### Minimum direct gap and electronic permittivity of crystals that contain oxygen

Listed below are minimum direct gap and electronic permittivity of 8 crystals that contain oxygen. All values were calculated with PBEsol+D3(BJ) using Quantum ESPRESSO 7.5. The crystal structures were relaxed beforehand with PBEsol.

| crystal | structure | minimum direct gap (eV) | electronic relative permittivity |
|---|---|---|---|
| NaCu3O2 | R-3m | 1.3 | 6.066 |
| SiO2 | fluorite | 1.9 | 4.367 |
| CdAl2O4 | spinel | 2.7 | 3.779 |
| MgGa2O4 | spinel | 3.3 | 3.711 |
| SiO2 | rutile | 5.4 | 3.482 |
| SiO2 | P3_121 | 6.0 | 2.488 |
| SiO2 | P3_221 | 6.0 | 2.489 |
| SiO2 | I4_1/amd | 6.8 | 3.271 |

Electronic permittivity ranges from 2.488 for SiO2 (P3_121) to 6.066 for NaCu3O2. Broadly, electronic permittivity falls as minimum direct gap rises. An exception is SiO2 (I4_1/amd). Its minimum direct gap, 6.8 eV, is larger than that of SiO2 (P3_121), 6.0 eV, but its electronic permittivity, 3.271, is higher than the 2.488 of SiO2 (P3_121). The electronic permittivity averages 3.219 among the 5 crystals that contain silicon and 4.519 among the rest.